**Band gap and volume per atom in a set of crystals that contain oxygen**

This table collects calculated band gap and volume per atom for 15 crystals that contain oxygen, obtained with PBEsol in the unnamed plane-wave code.

```
crystal               structure  band gap (eV)  volume per atom (Å³)
YSc2InO6                     R3            3.9                 12.48
BaHfAl2O6                   R32            3.2                 10.72
ZrTi3O8                    Pmm2            2.8                 10.79
SnO2                     P3_221            1.8                 16.67
Ca4P2O                   I4/mmm            1.1                 21.09
AlSbO3         cubic perovskite            1.1                 10.30
Zn2Cu5O7                   C2/m            0.0                  9.29
CaIrO3                     Cmcm            0.0                 11.13
NbO2                       C2/m            0.0                 13.33
Nd2CoO4                    Fmmm            0.0                 12.06
Ca2TiVO6                 P4/mmm            0.0                 10.97
BaNb3O6                     R3m            0.0                 12.15
Ru3WO8                     Immm            0.0                 10.57
Cu5As2O10                   P-1            0.0                 11.47
Ba2CoAg2Se2O2            I4/mmm            0.0                 18.99
```

In this table, the volume per atom and the band gap show no clear relation. Among these crystals, the volume per atom is largest for Ca4P2O (21.09 Å³) and smallest for Zn2Cu5O7 (9.29 Å³).

The band gaps here come from PBEsol, which usually gives smaller values than measurements.